The mean nearest-neighbour distance, elastic constant C11, Young's modulus and elastic constant C12 of crystals that contain palladium

The table below lists the mean nearest-neighbour distance, elastic constant C11, Young's modulus and elastic constant C12 of 12 crystals that contain palladium, all calculated with PET-OMat-S in UPET 0.3.1.

| crystal | structure | mean nearest-neighbour distance (Å) | C11 (GPa) | Young's modulus (GPa) | C12 (GPa) |
|---|---|---|---|---|---|
| MnFe2Ni7Pd2 | P4mm | 2.52 | 237 | 218.50 | 124.98 |
| Mg7Pd3 | Im-3m | 2.73 | 83 | 48.94 | 45.03 |
| FePd6Sb | P4/mmm | 2.76 | 199 | 135.11 | 126.88 |
| NiPd2PtGe2 | P-6m2 | 2.54 | 240 | 91.93 | 188.85 |
| ZnAl4Pd | I422 | 2.63 | 130 | 53.53 | 82.54 |
| Pd2Si | antifluorite | 2.48 | 195 | 97.71 | 137.92 |
| PdIrSi | P-62m | 2.43 | 285 | 136.68 | 236.42 |
| Co3Pd2Pt2 | I4/mmm | 2.58 | 334 | 199.14 | 101.56 |
| Ni3Pd | P-6m2 | 2.50 | 289 | 170.17 | 151.58 |
| Co3Pd | Cu3Au type | 2.58 | 239 | 224.73 | 132.46 |
| VPdSi | P-62m | 2.48 | 253 | 181.54 | 107.93 |
| LaPdSb2 | P4/nmm | 3.00 | 103 | 65.72 | 35.79 |

As a general trend, a crystal with a higher elastic constant C12 tends to have a smaller mean nearest-neighbour distance. Compare NiPd2PtGe2 with VPdSi. The elastic constant C12 is 188.85 GPa for NiPd2PtGe2 and 107.93 GPa for VPdSi, so NiPd2PtGe2 has the higher elastic constant C12, but its mean nearest-neighbour distance is larger: 2.54 Å against 2.48 Å.

Compare also FePd6Sb with Co3Pd2Pt2. Of the two, FePd6Sb has the higher elastic constant C12, 126.88 GPa as opposed to 101.56 GPa, and yet the larger mean nearest-neighbour distance, 2.76 Å as opposed to 2.58 Å. For the mean nearest-neighbour distance, the extremes are LaPdSb2 (3.00 Å) and PdIrSi (2.43 Å), the former being the largest and the latter the smallest.